Calculations with r2SCAN in VASP gave the minimum direct gaps listed here. The table holds 8 crystals of space group P-3m1. The structures used here come from an earlier relaxation with r2SCAN+rVV10. Mean atomic mass comes from the formula alone. No calculation is needed.

```json
[
  {"crystal": "Pb3Te2Se", "mean atomic mass (u)": 159.3, "minimum direct gap (eV)": 0.922},
  {"crystal": "Ge2Bi2Te5", "mean atomic mass (u)": 133.5, "minimum direct gap (eV)": 0.805},
  {"crystal": "Ge2As2Te5", "mean atomic mass (u)": 103.7, "minimum direct gap (eV)": 0.415},
  {"crystal": "Sc2Ge2Te5", "mean atomic mass (u)": 97.0, "minimum direct gap (eV)": 0.776},
  {"crystal": "Sc2Ge2Se5", "mean atomic mass (u)": 70.0, "minimum direct gap (eV)": 0.968},
  {"crystal": "Sc2Ge2O5", "mean atomic mass (u)": 35.0, "minimum direct gap (eV)": 1.124},
  {"crystal": "Sc2CCl2", "mean atomic mass (u)": 34.6, "minimum direct gap (eV)": 1.438},
  {"crystal": "CdH2O2", "mean atomic mass (u)": 29.3, "minimum direct gap (eV)": 2.645}
]
```

Crystals with a higher mean atomic mass mostly have a smaller minimum direct gap. Compare Pb3Te2Se with Ge2As2Te5. Pb3Te2Se has the higher mean atomic mass: 159.3 u against 103.7 u. Its minimum direct gap is larger, though: 0.922 eV against 0.415 eV. The mean minimum direct gap is 0.818 eV for the 5 crystals that contain germanium, and 1.668 eV for the others. CdH2O2 has the largest minimum direct gap, at 2.645 eV. Ge2As2Te5 has the smallest, at 0.415 eV.